The following table gathers calculated maximum gap near the Fermi level and defect formation energy for 15 calcium vacancies. The calculations were performed in the unnamed code at the r2SCAN level.

| crystal | crystal structure | defect | max. gap near the Fermi level (eV) | defect formation energy (eV) |
|---|---|---|---|---|
| Ba2CaWO6 | I4/m | Ca vacancy, cell of 39 atoms | 3.4 | 10.082 |
| CaCl2O4 | – | Ca vacancy, sheet, cell of 27 atoms | 3.2 | 8.918 |
| CaSO4 | Cmcm | Ca vacancy, cell of 47 atoms | 6.9 | 12.174 |
| Ca3As2P | P-62m | Ca vacancy (site 2 of 2), cell of 35 atoms | 0.2 | 4.343 |
| SrCaF4 | P4/mmm | Ca vacancy, cell of 47 atoms | 7.6 | 15.060 |
| CaGa2O4 | spinel | Ca vacancy, cell of 27 atoms | 2.3 | 9.128 |
| Ca3SiO5 | R3m | Ca vacancy (site 1 of 3), cell of 26 atoms | 3.6 | 8.241 |
| Ca2VO3 | C2/m | Ca vacancy, cell of 47 atoms | 1.5 | 3.210 |
| CaTiO3 | cubic perovskite | Ca vacancy, cell of 39 atoms | 2.5 | 8.908 |
| CaLa2S4 | I-42d | Ca vacancy, cell of 27 atoms | 1.8 | 5.928 |
| CaC2 | I4/mmm | Ca vacancy, cell of 47 atoms | 1.7 | 8.957 |
| Ca3GeO | Imma | Ca vacancy (11-fold site), cell of 29 atoms | 0.3 | 2.268 |
| CaSeO4 | I4_1/a | Ca vacancy, cell of 23 atoms | 4.1 | 12.111 |
| CsCaH3 | R-3m | Ca vacancy, −1% biaxial strain in the (111) plane, cell of 44 atoms | 3.2 | 7.702 |
| Ca3Zn2Cu2P4 | P-3m1 | Ca vacancy (next to 6 Cu and 6 P), cell of 32 atoms | 0.4 | 3.823 |

On the whole, crystals with a larger maximum gap near the Fermi level also have a higher defect formation energy, though the tendency is not without exceptions. Compare the Ca vacancy in Ca3SiO5 with the Ca vacancy in CaGa2O4. With 3.6 eV against 2.3 eV, the Ca vacancy in Ca3SiO5 has a larger maximum gap near the Fermi level, yet its defect formation energy of 8.241 eV is lower than the 9.128 eV of the Ca vacancy in CaGa2O4. A similar departure is seen for the Ca vacancy in CsCaH3 relative to the Ca vacancy in CaC2: with a maximum gap near the Fermi level of 3.2 eV against 1.7 eV, the Ca vacancy in CsCaH3 has the larger value, and yet its defect formation energy is lower, 7.702 eV compared with 8.957 eV for the Ca vacancy in CaC2. The maximum gap near the Fermi level ranges from 0.2 eV for the Ca vacancy in Ca3As2P to 7.6 eV for the Ca vacancy in SrCaF4.

All defects considered are neutral. Their energies are taken with respect to exchange of atoms with the pure elements.